The formation energy and mean nearest-neighbour distance of 11 crystals that contain zirconium were calculated with PBEsol. The program was Quantum ESPRESSO. The results are in the table. Note the mean atomic mass column. It is taken from the formula, not from the calculations.

| crystal | formation energy (eV/atom) | mean atomic mass (u) | mean nearest-neighbour distance (Å) |
|---|---|---|---|
| ZrHfO4 (I-4m2) | -3.5370 | 55.6 | 2.061 |
| NaLaZr2O6 (P4/mmm) | -3.2319 | 44.0 | 2.207 |
| Sr2ZrNbO6 (P4/mmm) | -3.1272 | 45.5 | 2.192 |
| SrZr2PbO6 (Fm-3m) | -2.9248 | 57.3 | 2.239 |
| ZrNbCN (P4mm) | -1.1861 | 52.5 | 2.213 |
| ZrHf2NbSe8 (P-4m2) | -0.8846 | 97.7 | 2.642 |
| Zr2HC (R-3m) | -0.7833 | 48.9 | 2.295 |
| ZrSnSe2S2 (P-4) | -0.6544 | 72.0 | 2.464 |
| ZrAgTeSe (R3m) | -0.6180 | 101.4 | 2.796 |
| Zr4ZnPt (C2/m) | -0.4559 | 104.2 | 2.864 |
| ZrTiV2Si4 (Pmmm) | -0.4536 | 44.2 | 2.522 |

There is a trend. A larger mean nearest-neighbour distance tends to go with a higher formation energy. The trend has exceptions. One is ZrHf2NbSe8. Its mean nearest-neighbour distance is 2.642 Å, above the 2.464 Å of ZrSnSe2S2. But its formation energy, -0.8846 eV/atom, is lower than the -0.6544 eV/atom of ZrSnSe2S2. Another exception is ZrAgTeSe compared with ZrTiV2Si4. Its mean nearest-neighbour distance is larger: 2.796 Å, while ZrTiV2Si4 has 2.522 Å. Still, its formation energy of -0.6180 eV/atom is lower than the -0.4536 eV/atom of ZrTiV2Si4. These calculations do not show whether all of these crystals can be made. Some exist only on paper.